**Substitution energy, gap between filled and empty levels and maximum atomic spin moment for point defects in crystals that contain bromine**

The table below lists the substitution energy, gap between filled and empty levels and maximum atomic spin moment of 8 point defects in crystals that contain bromine, calculated at the PBEsol level with VASP.

| crystal | crystal structure | defect | substitution energy (eV) | gap between filled and empty levels (eV) | max. spin moment of an atom (μB) |
|---|---|---|---|---|---|
| CsAgBr2 | Cmcm | S-doped, cell of 32 atoms | 1.52 | 0.00 | 0.143 |
| NaBr | rock salt | Hg-doped, cell of 32 atoms | 3.31 | 0.00 | 0.334 |
| Cs2Mg2I3Br3 | P-6m2 | Ag-doped, cell of 30 atoms | 3.62 | 0.00 | 0.175 |
| Cs2PdBr4 | P4/mmm | Se-doped, cell of 28 atoms | 2.06 | 0.09 | 0.452 |
| Li2BrCl | Imma | Se-doped, cell of 32 atoms | 2.88 | 0.00 | 0.441 |
| Cs2BrCl | P4/mmm | S-doped, +1.2% biaxial strain in the (001) plane, cell of 32 atoms | 3.24 | 0.00 | 0.476 |
| CsGeBr3 | R3m | Al-doped, cell of 35 atoms | -0.43 | 0.00 | 0.112 |
| RbKIBr | P4/mmm | S-doped, cell of 32 atoms | 2.75 | 0.28 | 0.491 |

Of the crystals listed, S-doped RbKIBr has the largest maximum atomic spin moment (0.491 μB) and Al-doped CsGeBr3 the smallest (0.112 μB). There is a general tendency for the gap between filled and empty levels to be larger where the maximum atomic spin moment is larger. S-doped Cs2BrCl and Se-doped Cs2PdBr4 are an exception: the maximum atomic spin moment of S-doped Cs2BrCl is larger (0.476 μB against 0.452 μB), but its gap between filled and empty levels of 0.00 eV is smaller than that of Se-doped Cs2PdBr4 (0.09 eV). The 5 crystals that contain caesium have a mean maximum atomic spin moment of 0.272 μB, against 0.422 μB for the remainder.

Only neutral defects are considered. Their energies assume exchange of atoms with the pure elements.